### Maximum zone-centre phonon frequency without LO shift, minimum optical phonon frequency and volume per atom of crystals of three elements

12 crystals of three elements, maximum zone-centre phonon frequency without LO shift, minimum optical phonon frequency and volume per atom. All values calculated with HSE06 in the unnamed plane-wave code.

| crystal | structure | max. phonon at Γ, no LO shift (cm⁻¹) | min. optical phonon at Γ (cm⁻¹) | volume per atom (Å³) |
|---|---|---|---|---|
| AlMoO4 | Cmmm | 886.0 | 158.9 | 9.7 |
| Sr2SiO4 | I4/mmm | 627.4 | 146.5 | 11.9 |
| Y3ScO | Pm-3m | 295.5 | 142.5 | 23.3 |
| NiIrSi2 | Pmm2 | 408.8 | 131.6 | 12.4 |
| InAuSn | half-Heusler | 112.6 | 110.6 | 24.5 |
| V2W3C5 | P-6m2 | 764.7 | 76.8 | 9.8 |
| CuInS2 | I-42d | 327.4 | 71.2 | 21.5 |
| Zr3VC4 | Cmmm | 757.7 | 63.0 | 11.8 |
| Mg3BeTe4 | P-43m | 403.7 | 60.2 | 30.6 |
| Hf2GaC | P6_3/mmc | 615.3 | 53.4 | 16.3 |
| NbCu6Mo | P4/mmm | 248.9 | 49.2 | 13.0 |
| MgBi2O6 | C2/m | 714.0 | −149.4 | 13.6 |

Volume per atom and maximum zone-centre phonon frequency without LO shift tend to move in opposite directions: where volume per atom is larger, maximum zone-centre phonon frequency without LO shift is mostly lower. The tendency does not hold for Mg3BeTe4 and NbCu6Mo. Although the volume per atom of Mg3BeTe4 (30.6 Å³) is larger than that of NbCu6Mo (13.0 Å³), its maximum zone-centre phonon frequency without LO shift (403.7 cm⁻¹) is higher than that of NbCu6Mo (248.9 cm⁻¹). The volume per atom of Mg3BeTe4, 30.6 Å³, is the largest in the table. That of AlMoO4, 9.7 Å³, is the smallest.

Negative entries in the table denote imaginary phonon frequencies. An imaginary frequency means the structure is not stable in this form.